Each row gives the calculated net spin moment per atom, Fermi velocity, density of states near the Fermi level and degree of spin polarisation near the Fermi level of one of 8 crystals of three elements (r2SCAN, VASP). Each structure was first relaxed with PBE.

```
crystal  structure  net moment per atom (μB)  mean Fermi velocity (×10⁵ m/s)  DOS within 0.2 eV of the Fermi level (states/eV per atom)  degree of spin polarisation (%)
CoNiRu2       Pmmm                     0.591                           3.452                                                      1.128                             9.28
Co2IN         P3m1                     1.244                           1.692                                                      0.904                            48.09
MnFe2Ni       P2/m                     2.349                           2.983                                                      0.742                            57.04
GaFe2Co    Heusler                     1.798                           4.238                                                      0.686                            56.48
FeCoPt2      I-4m2                     1.474                           3.530                                                      0.660                            52.58
MnFe2Co       Pmmm                     2.622                           3.861                                                      0.596                            50.27
MnFeB2        Amm2                     1.047                           4.018                                                      0.405                            15.19
HfCrN2      P4/mmm                     0.768                           6.055                                                      0.314                            40.01
```

CoNiRu2 has the highest density of states near the Fermi level in the table, 1.128 states/eV per atom, and HfCrN2 the lowest, 0.314 states/eV per atom. Crystals with a higher density of states near the Fermi level mostly have a lower Fermi velocity. Compare GaFe2Co and MnFe2Co: the density of states near the Fermi level is 0.686 states/eV per atom against 0.596 states/eV per atom, so higher for GaFe2Co, but the Fermi velocity of GaFe2Co, 4.238 ×10⁵ m/s, is higher than the 3.861 ×10⁵ m/s of MnFe2Co. Mean density of states near the Fermi level: 0.795 states/eV per atom for the 5 crystals that contain cobalt, 0.487 states/eV per atom for the rest.